Overview of entropy at 298 K, longitudinal speed of sound and maximum zone-centre phonon frequency without LO shift in crystals that contain tantalum

This table collects calculated entropy at 298 K, longitudinal speed of sound and maximum zone-centre phonon frequency without LO shift for 20 crystals that contain tantalum, obtained with PET-OMAD-S in UPET. The column for mean atomic mass is derived from the formula alone.

| crystal | structure | mean atomic mass (u) | entropy at 298 K (J/(K·mol of atoms)) | longitudinal speed of sound (km/s) | max. phonon at Γ, no LO shift (cm⁻¹) |
|---|---|---|---|---|---|
| TaSi2C3 | I-4m2 | 45.53 | 14.8 | 6.957 | 803.7 |
| TaB2 | P6/mmm | 67.52 | 16.2 | 6.415 | 777.3 |
| TaNb2N3 | R32 | 68.13 | 16.5 | 7.261 | 545.9 |
| ScTaO4 | P2/c | 48.32 | 18.1 | 6.240 | 808.1 |
| TaN | WC type | 97.48 | 18.6 | 6.178 | 533.7 |
| TaN | I4_1md | 97.48 | 19.0 | 6.117 | 545.1 |
| TaN | NiAs type | 97.48 | 19.4 | 6.069 | 662.1 |
| ZrTa2C3 | Immm | 81.53 | 20.1 | 6.388 | 644.4 |
| TaC | zinc blende | 96.48 | 22.1 | 5.336 | 642.2 |
| TaO | Pm-3m | 98.47 | 23.1 | 5.915 | 545.6 |
| TaSiAs | P4/nmm | 94.65 | 27.2 | 5.393 | 417.1 |
| YTaS4 | P2/c | 66.35 | 30.2 | 4.742 | 427.6 |
| TaAs | I4_1md | 127.94 | 30.8 | 4.919 | 263.7 |
| TaAs2 | C2/m | 110.26 | 31.4 | 4.888 | 264.8 |
| TaNbMo2 | Heusler | 116.44 | 32.0 | 4.857 | 240.7 |
| TaRu3 | Cu3Au type | 121.04 | 33.3 | 5.690 | 215.4 |
| TiTaCu2 | Pmmm | 88.98 | 34.5 | 4.567 | 255.1 |
| TaRh | P4/mmm | 141.93 | 37.0 | 4.728 | 193.2 |
| YTaSe4 | P2/c | 97.62 | 38.8 | 3.770 | 265.8 |
| Ta3Nb | P4/mmm | 158.94 | 41.9 | 3.639 | 191.7 |

As a tendency, entropy at 298 K and longitudinal speed of sound move in opposite directions across these crystals. Compare TaRu3 and YTaS4: the entropy at 298 K is 33.3 J/(K·mol of atoms) for TaRu3 and 30.2 J/(K·mol of atoms) for YTaS4, yet the longitudinal speed of sound of TaRu3, 5.690 km/s, is higher than that of YTaS4, 4.742 km/s. Likewise, ZrTa2C3 has a higher entropy at 298 K than TaN (WC type), with 20.1 J/(K·mol of atoms) against 18.6 J/(K·mol of atoms), and yet the longitudinal speed of sound of ZrTa2C3, at 6.388 km/s, is higher than the value of 6.178 km/s for TaN (WC type).